# On the maximum atomic spin moment and maximum gap near the Fermi level of point defects in crystals that contain arsenic

The table below lists the maximum atomic spin moment and maximum gap near the Fermi level of 6 point defects in crystals that contain arsenic, which I calculated with B3LYP in VASP. For the structures I relied on a prior relaxation with r2SCAN, a separate method from the one behind these numbers.

| crystal | crystal structure | defect | max. spin moment of an atom (μB) | max. gap near the Fermi level (eV) |
|---|---|---|---|---|
| Al3SbAs2 | P3m1 | Al vacancy (site 3 of 6), cell of 35 atoms | 0.13 | 0.9 |
| Al3As2P | I-4m2 | Al vacancy (next to 4 As), cell of 29 atoms | 0.29 | 1.3 |
| AlGaAsP | R3m | Fe-doped, cell of 28 atoms | 3.52 | 1.9 |
| Tl3AsSe3 | R3m | Ti-doped, cell of 28 atoms | 0.77 | 1.6 |
| Al5GaAs2P4 | Cm | Ga-on-As antisite (next to 2 Al and 2 Ga), cell of 36 atoms | 0.34 | 0.8 |
| Al8SbAs7 | C2 | 3.57% Sn | 0.20 | 1.2 |

Where the maximum gap near the Fermi level is larger, the maximum atomic spin moment is mostly larger as well. Compare Al8SbAs7 with 3.57% Sn and the Ga-on-As antisite in Al5GaAs2P4. The maximum gap near the Fermi level is 1.2 eV for Al8SbAs7 with 3.57% Sn and 0.8 eV for the Ga-on-As antisite in Al5GaAs2P4, the maximum atomic spin moment 0.20 μB and 0.34 μB. Here the crystal with the larger maximum gap near the Fermi level has the smaller maximum atomic spin moment, contrary to the trend. If we sort the table by maximum atomic spin moment, the Al vacancy in Al3SbAs2 comes at one end with 0.13 μB and Fe-doped AlGaAsP at the other with 3.52 μB.